Below are 9 crystals of space group P3m1 that contain fluorine. The density and lattice parameter a shown for them are PBE+D3(BJ) results from GPAW. The mean atomic mass is given by the composition. The calculations do not produce it.

```
crystal  density (g/cm³)  mean atomic mass (u)  a (Å)
CaClF              2.599                 31.51   3.94
AlAgNF             4.474                 41.96   3.51
MgCdNF             4.603                 42.43   3.50
VAsF               5.659                 48.29   2.78
InAgNF             5.931                 63.92   3.68
TaNF               8.828                 71.32   3.16
TaPF               7.847                 76.97   3.23
TaAsF              9.466                 91.62   2.90
TaSbF              9.777                107.24   3.04
```

In the table, CaClF has the largest lattice parameter a. That value is 3.94 Å. At the other end sits VAsF, with 2.78 Å. Now compare the lattice parameter a with the density. Crystals whose lattice parameter a is larger mostly have a lower density. This is a tendency, not a strict rule. Not every pair follows this. For TaNF, the lattice parameter a is 3.16 Å, above the 2.78 Å of VAsF. But the density of TaNF is 8.828 g/cm³, which is higher than the 5.659 g/cm³ of VAsF. In the series TaNF 3.16 Å, TaPF 3.23 Å, TaAsF 2.90 Å, TaSbF 3.04 Å, one element is swapped for the next one down its group. The lattice parameter a does not change in a single direction.